Here we give the elastic constant C12, effective electron mass and Grüneisen parameter for 10 crystals that contain sulfur. These are calculated values, obtained with PBEsol in VASP.

<table>
<tr><th>crystal</th><th>structure</th><th>C12 (GPa)</th><th>electron mass (mₑ)</th><th>Grüneisen parameter at 300 K</th></tr>
<tr><td>BPS4</td><td>I-4</td><td>-2.61</td><td>2.06</td><td>0.57</td></tr>
<tr><td>MgZn2TeS2</td><td>P3m1</td><td>42.86</td><td>0.15</td><td>0.71</td></tr>
<tr><td>BaS3</td><td>P-42_1m</td><td>36.70</td><td>0.54</td><td>1.55</td></tr>
<tr><td>MgS</td><td>wurtzite</td><td>50.50</td><td>0.26</td><td>0.42</td></tr>
<tr><td>GaCuS2</td><td>I-42d</td><td>71.57</td><td>0.13</td><td>0.97</td></tr>
<tr><td>AgGaS2</td><td>I-42d</td><td>65.12</td><td>0.13</td><td>0.67</td></tr>
<tr><td>In2S3</td><td>R-3c</td><td>73.33</td><td>0.07</td><td>1.24</td></tr>
<tr><td>ZnCd3S4</td><td>P-43m</td><td>57.79</td><td>0.13</td><td>0.56</td></tr>
<tr><td>Cu2HgSiS4</td><td>I-42m</td><td>74.89</td><td>0.13</td><td>0.98</td></tr>
<tr><td>AlAgS2</td><td>I-42d</td><td>66.19</td><td>0.21</td><td>0.56</td></tr>
</table>

The highest elastic constant C12 in the table, 74.89 GPa, is found for Cu2HgSiS4. At the other end, BPS4 has the lowest elastic constant C12, -2.61 GPa. There is a general trend for the elastic constant C12 to fall as the effective electron mass rises, although it does not hold for every crystal. The trend has exceptions. AlAgS2 has a larger effective electron mass than ZnCd3S4 (0.21 mₑ against 0.13 mₑ), yet its elastic constant C12, 66.19 GPa, is higher than that of ZnCd3S4, 57.79 GPa.